**Table of elastic constant C11 and volume per atom for crystals that contain cobalt**

The data cover 10 crystals that contain cobalt. Their elastic constant C11 and volume per atom were computed in UPET at the PET-OMat-S level.

<table>
<tr><th>crystal</th><th>C11 (GPa)</th><th>volume per atom (Å³)</th></tr>
<tr><td>Co3Mo (Cu3Au type)</td><td>346.64</td><td>11.5</td></tr>
<tr><td>CoNiSi2Ge2 (P4/mmm)</td><td>194.94</td><td>14.1</td></tr>
<tr><td>InFe2Co4Si (R-3m)</td><td>302.15</td><td>12.2</td></tr>
<tr><td>Co6Pd (P-3m1)</td><td>302.94</td><td>11.6</td></tr>
<tr><td>Ti2Al5Co (P4/mmm)</td><td>210.07</td><td>14.9</td></tr>
<tr><td>Co4W (I4/m)</td><td>335.47</td><td>11.6</td></tr>
<tr><td>CoNi2W2Si4 (P3m1)</td><td>220.73</td><td>14.2</td></tr>
<tr><td>NbCo2Ir (Heusler)</td><td>118.40</td><td>13.5</td></tr>
<tr><td>Fe2Co4GePb (P4/mmm)</td><td>220.13</td><td>12.9</td></tr>
<tr><td>Al6Co3PtRu2 (P4/mmm)</td><td>243.57</td><td>12.8</td></tr>
</table>

The elastic constant C11 and the volume per atom tend to move in opposite directions. Where the elastic constant C11 is higher, the volume per atom is mostly smaller. Against the trend, the volume per atom of Ti2Al5Co is larger than that of NbCo2Ir, at 14.9 Å³ against 13.5 Å³. This holds although the elastic constant C11 of Ti2Al5Co is higher, at 210.07 GPa against 118.40 GPa. The highest elastic constant C11 in the table belongs to Co3Mo, at 346.64 GPa. The lowest belongs to NbCo2Ir, at 118.40 GPa.